## Point defects in crystals that contain gallium: maximum shift of a host atom and outward shift of the neighbours

For 10 point defects in crystals that contain gallium, the maximum shift of a host atom and outward shift of the neighbours were calculated with PBE using GPAW and are given below.

```
crystal      crystal structure                                                defect  max. shift of a host atom (Å)  mean outward shift of neighbours (Å)
Ga2InBi3                  P3m1  Bi vacancy (next to 1 Ga and 3 In), cell of 23 atoms                          0.652                                  -0.4
Al3Ga3SbAs5               P3m1     Ga-on-Al antisite (site 1 of 3), cell of 36 atoms                          0.019                                   0.0
ZnGa2Te4                   I-4            Ga vacancy (site 1 of 2), cell of 34 atoms                          0.216                                  -0.2
GaAlAs2                   P3m1            As vacancy (site 5 of 6), cell of 35 atoms                          0.320                                  -0.2
Ga5SbAs4                    Cm            As vacancy (site 2 of 4), cell of 29 atoms                          0.637                                  -0.2
Ga5In2As7                   Cm     In-on-As antisite (site 2 of 7), cell of 28 atoms                          0.152                                   0.1
GaInAs2                    R3m     As-on-In antisite (site 2 of 2), cell of 32 atoms                          0.035                                   0.0
Ga5InAs6                    Cm            As vacancy (site 4 of 6), cell of 23 atoms                          0.512                                  -0.1
AlGa2Sb3                  P3m1                          Al vacancy, cell of 23 atoms                          0.357                                  -0.3
Ga3AlAs4                  Amm2                   As-on-Al antisite, cell of 32 atoms                          0.141                                   0.1
```

With 0.652 Å, the maximum shift of a host atom of the Bi vacancy in Ga2InBi3 is the largest in the table. That of the Ga-on-Al antisite in Al3Ga3SbAs5, 0.019 Å, is the smallest. A larger outward shift of the neighbours is in general accompanied by a smaller maximum shift of a host atom. The tendency is not followed by the As vacancy in Ga5SbAs4 and the Al vacancy in AlGa2Sb3. Although the outward shift of the neighbours of the As vacancy in Ga5SbAs4 is larger (-0.2 Å against -0.3 Å), its maximum shift of a host atom is larger than that of the Al vacancy in AlGa2Sb3 (0.637 Å against 0.357 Å).